Minimum optical phonon frequency and density of states near the Fermi level across crystals that contain copper

Below are the minimum optical phonon frequency and density of states near the Fermi level of 10 crystals that contain copper, each calculated with PBE using GPAW 26.7.0.

```
crystal	structure	min. optical phonon at Γ (cm⁻¹)	DOS within 0.2 eV of the Fermi level (states/eV per atom)
CoCu2	fluorite	166.6	1.50
ScCu2	I4/mmm	150.7	0.40
Al2CuRh	P4/mmm	123.6	0.31
Al2CuIr	P4/mmm	113.5	0.28
In2CuAu	P-3m1	84.5	0.45
Al6CuPt2	P-3m1	67.2	0.34
MgCuSeS	P3m1	63.0	0.56
Zr4CuHg	P4/mmm	60.6	0.85
In4CuAg	I422	56.2	0.41
Zn3CuAg	P3m1	52.1	0.35
```

For minimum optical phonon frequency, the range runs from 52.1 cm⁻¹ for Zn3CuAg up to 166.6 cm⁻¹ for CoCu2. In this table, the minimum optical phonon frequency and the density of states near the Fermi level show no clear relation.